Calculated degree of spin polarisation near the Fermi level, net spin moment per atom and density of states near the Fermi level for crystals that contain cobalt

The 10 crystals that contain cobalt in this table are compared by degree of spin polarisation near the Fermi level, net spin moment per atom and density of states near the Fermi level. The calculations used revTPSS and were run in VASP 6.6.1. Before these calculations, the structures had been relaxed with a different method, PBE. The mean atomic masses are determined by the formulas, not by the calculations.

```
crystal              degree of spin polarisation (%)  net moment per atom (μB)  DOS within 0.2 eV of the Fermi level (states/eV per atom)  mean atomic mass (u)
CoCu3N (R3m)                                    21.4                     0.156                                                      0.685                 52.72
CoNiSi (P3m1)                                   10.5                     0.179                                                      0.644                 48.57
Cd2CoTeO6 (Fm-3m)                               92.4                     0.318                                                      0.552                 50.73
TiNbAl2Co4 (P4/mmm)                             99.9                     0.375                                                      0.410                 53.81
CoCu2Ag (P2/m)                                  57.3                     0.447                                                      0.700                 73.47
CoNiPt2 (Pmmm)                                  59.2                     0.858                                                      1.117                126.95
GaFe2Co (P4/mmm)                                71.0                     1.557                                                      0.657                 60.09
MnFeCo3Ni3 (P-4m2)                              38.6                     1.560                                                      0.956                 57.96
Mn2Co3Pt3 (P-4m2)                               21.7                     1.595                                                      1.210                108.99
InFe2Co (P4/mmm)                                47.4                     1.643                                                      0.714                 71.36
```

There is a general tendency for the net spin moment per atom to be larger where the mean atomic mass is higher. The tendency does not hold for CoCu2Ag and MnFeCo3Ni3. The mean atomic mass of CoCu2Ag, 73.47 u, is higher than that of MnFeCo3Ni3, 57.96 u, but its net spin moment per atom, 0.447 μB, is smaller than the 1.560 μB of MnFeCo3Ni3. No crystal in the table exceeds the net spin moment per atom of InFe2Co, which is 1.643 μB, and none falls below that of CoCu3N, which is 0.156 μB. Averaged over the 3 crystals that contain iron, the net spin moment per atom is 1.587 μB, compared with 0.561 μB for the rest.

Whether every crystal listed here can actually be made is not settled by such calculations, and some are known only on paper.